Calculated minimum direct gaps for crystals of space group C2 that contain nitrogen

This table gives the minimum direct gaps of 7 crystals of space group C2 that contain nitrogen. The values are results of calculations with PBEsol in CP2K 2026.2. The structures used here come from an earlier relaxation with r2SCAN. Unlike the other columns, the mean atomic mass requires no calculation. The formula determines it.

```
crystal,mean atomic mass (u),minimum direct gap (eV)
Y2ScIn3N6,54,1.25
Si3Sn3N8,39,1.48
Zr3Si3N8,34,1.52
Hf3Si3N8,52,1.81
ZrSi3Ge2N8,31,1.87
Si3Ge2SnN8,33,2.50
Si3Ge3N8,30,3.05
```

At the top of the range lies Si3Ge3N8, with a minimum direct gap of 3.05 eV. At the bottom lies Y2ScIn3N6, with 1.25 eV. The mean atomic mass and the minimum direct gap tend to move in opposite directions. Where the mean atomic mass is higher, the minimum direct gap is mostly smaller. Not every pair follows this. Hf3Si3N8 has a mean atomic mass of 52 u, and Si3Sn3N8 one of 39 u. The minimum direct gap of Hf3Si3N8 is larger, however, at 1.81 eV compared with 1.48 eV. On average, the minimum direct gap is 2.47 eV for the 3 crystals that contain germanium, and 1.52 eV for the rest.